## Substitution energy and gap between filled and empty levels of point defects in crystals that contain hydrogen

Listed: substitution energy and gap between filled and empty levels of 6 point defects in crystals that contain hydrogen, computed with PBE in CP2K.

```
crystal    crystal structure                      defect  substitution energy (eV)  gap between filled and empty levels (eV)
K2PH4N                    Pm  Ba-doped, cell of 32 atoms                      -0.1                                     0.000
Ca2HN                  P-3m1   C-doped, cell of 36 atoms                       4.2                                     0.359
CsHF2                 I4/mcm  Rb-doped, cell of 32 atoms                       0.0                                     6.525
SrMg2FeH8              P-3m1  Ga-doped, cell of 36 atoms                       2.1                                     0.000
Sr2PH                   P3m1  Ba-doped, cell of 36 atoms                      -0.1                                     1.737
MgH2SeO5                C2/c  Te-doped, cell of 36 atoms                       0.6                                     2.587
```

In this table, the substitution energy does not follow the gap between filled and empty levels in any clear way.

The defects carry no charge. Atoms are exchanged with the pure elements in the energies given.